## Values of band gap and mean nearest-neighbour distance for crystals of space group R-3m

We calculated the band gap and mean nearest-neighbour distance of 9 crystals of space group R-3m with revTPSS, using VASP 6.6.1, and collected the results in this table.

| crystal | band gap (eV) | mean nearest-neighbour distance (Å) |
|---|---|---|
| Ca2MgP2O8 | 4.96 | 1.6965 |
| Bi | 0.00 | 3.0864 |
| MgCN2 | 3.89 | 1.4748 |
| K4SnP2 | 0.00 | 2.9964 |
| CoPt | 0.00 | 2.6156 |
| K4ZnAs2 | 0.95 | 2.9163 |
| AlP | 0.73 | 2.3091 |
| Si5SnN8 | 2.51 | 1.8434 |
| Na2HCl | 4.54 | 2.5992 |

At 3.0864 Å, the mean nearest-neighbour distance of Bi is the largest mean nearest-neighbour distance here. The smallest mean nearest-neighbour distance is that of MgCN2, at 1.4748 Å. The band gap and the mean nearest-neighbour distance mostly move in opposite directions, so a larger band gap usually means a smaller mean nearest-neighbour distance. Na2HCl doesn't follow this tendency: its band gap is larger than that of Si5SnN8 (4.54 eV against 2.51 eV), yet its mean nearest-neighbour distance is larger (2.5992 Å against 1.8434 Å).